Calculated longitudinal speed of sound, density, band gap and volume per atom of crystals that contain oxygen

The table lists the longitudinal speed of sound, density, band gap and volume per atom of 6 crystals that contain oxygen. All values were calculated with rSCAN in VASP.

```
crystal         structure  longitudinal speed of sound (km/s)  density (g/cm³)  band gap (eV)  volume per atom (Å³)
MgCdO2             P4/mmm                                6.55             6.05            1.0                11.578
CaO             rock salt                                8.22             3.38            4.2                13.783
MgO             rock salt                                9.93             3.65            5.8                 9.175
SnO2               rutile                                7.10             6.93            1.7                12.032
HfPbO3   cubic perovskite                                5.52            10.34            2.9                13.934
BaO             rock salt                                4.59             6.01            2.3                21.198
```

Look at the longitudinal speed of sound and the volume per atom side by side. Where the longitudinal speed of sound is higher, the volume per atom is mostly smaller. An exception appears with CaO and MgCdO2. Of the two, CaO has the higher longitudinal speed of sound: 8.22 km/s versus 6.55 km/s. Its volume per atom, however, is larger: 13.783 Å³ versus 11.578 Å³. The range of the longitudinal speed of sound runs from 4.59 km/s for BaO to 9.93 km/s for MgO.